This step of the workflow collects the formation energy and volume per atom of 10 crystals of space group Cmme, each calculated with r2SCAN using VASP 6.6.1.

\begin{tabular}{lrr}
\hline
crystal & formation energy (eV/atom) & volume per atom (Å³) \\
\hline
Al2CuIr & -0.7398 & 13.29 \\
WMoSi4 & -0.3838 & 13.41 \\
Hf4CN2 & -1.4724 & 13.47 \\
TiWSi4 & -0.3371 & 13.71 \\
TaWSi4 & -0.3361 & 13.95 \\
NbWSi4 & -0.3678 & 13.99 \\
NbMoSi4 & -0.4316 & 13.99 \\
TaWMo4 & -0.0478 & 16.07 \\
TaW & -0.0404 & 16.90 \\
CdSnSe & -0.2044 & 26.27 \\
\hline
\end{tabular}

In this table, a larger volume per atom mostly goes along with a higher formation energy. This does not hold for NbMoSi4 and TiWSi4. Although NbMoSi4 has the larger volume per atom of the two (13.99 Å³ against 13.71 Å³), its formation energy is lower, at -0.4316 eV/atom against -0.3371 eV/atom.